The table below lists the outward shift of the neighbours, defect formation energy and maximum shift of a host atom of 17 point defects in crystals that contain sulfur, all calculated with PET-OMat-S in UPET.

| crystal | crystal structure | defect | mean outward shift of neighbours (Å) | defect formation energy (eV) | max. shift of a host atom (Å) |
|---|---|---|---|---|---|
| SnSb2Te2S2 | R-3m | Te vacancy, cell of 27 atoms | -0.138 | -0.1 | 0.7 |
| Cd2SeS | R-3m | S-on-Se antisite, cell of 28 atoms | -0.081 | -0.1 | 0.1 |
| ZnCd5Te5S | P3m1 | S-on-Te antisite (site 2 of 5), cell of 36 atoms | -0.230 | 0.0 | 0.2 |
| Ge7Te4SeS2 | Cm | Ge vacancy (site 6 of 7), cell of 41 atoms | 0.085 | 0.0 | 0.5 |
| Mn2SeS | R-3m | Se-on-S antisite, cell of 28 atoms | 0.095 | 0.4 | 0.1 |
| In2CuAgS4 | I-4 | Ag vacancy, cell of 31 atoms | -0.124 | 0.6 | 0.1 |
| Sn2SeS3 | Imm2 | S vacancy (site 2 of 3), cell of 23 atoms | 0.116 | 1.3 | 0.5 |
| Pb2SeS | R-3m | S vacancy, cell of 27 atoms | -0.023 | 2.1 | 0.1 |
| Cd3HgSeS3 | P3m1 | Hg vacancy, cell of 31 atoms | -0.129 | 2.3 | 0.2 |
| ZnCd2SeS2 | I-4m2 | Se vacancy, cell of 29 atoms | -0.379 | 2.5 | 0.4 |
| Zn2Cd2TeSe2S | P3m1 | Zn vacancy (next to 3 S and 1 Se), cell of 31 atoms | 0.040 | 2.8 | 0.2 |
| Li3BS3 | Pnma | Li vacancy (site 2 of 2), cell of 27 atoms | 0.072 | 2.8 | 0.1 |
| Cd4Hg2Se5S | P3m1 | Cd vacancy (site 4 of 4), cell of 35 atoms | -0.166 | 3.0 | 0.3 |
| TaNbWSe4S2 | – | S vacancy (next to 2 Ta and 1 W), sheet, cell of 26 atoms | -0.042 | 3.1 | 0.1 |
| Zn2Cd3TeS4 | I-4m2 | Cd vacancy (next to 4 S), cell of 29 atoms | -0.062 | 3.3 | 0.2 |
| AlCuS2 | I-42d | S vacancy, cell of 31 atoms | 0.059 | 3.3 | 0.5 |
| CaSO4 | P6_222 | Ca vacancy, cell of 35 atoms | 0.048 | 10.6 | 0.6 |

Sorted from the largest outward shift of the neighbours to the smallest outward shift of the neighbours, the list starts with the S vacancy in Sn2SeS3 at 0.116 Å and ends with the Se vacancy in ZnCd2SeS2 at -0.379 Å. The outward shift of the neighbours does not follow the defect formation energy in any clear way across these crystals. We treat the defects as neutral, and the defect energies assume that atoms are exchanged with the pure elements.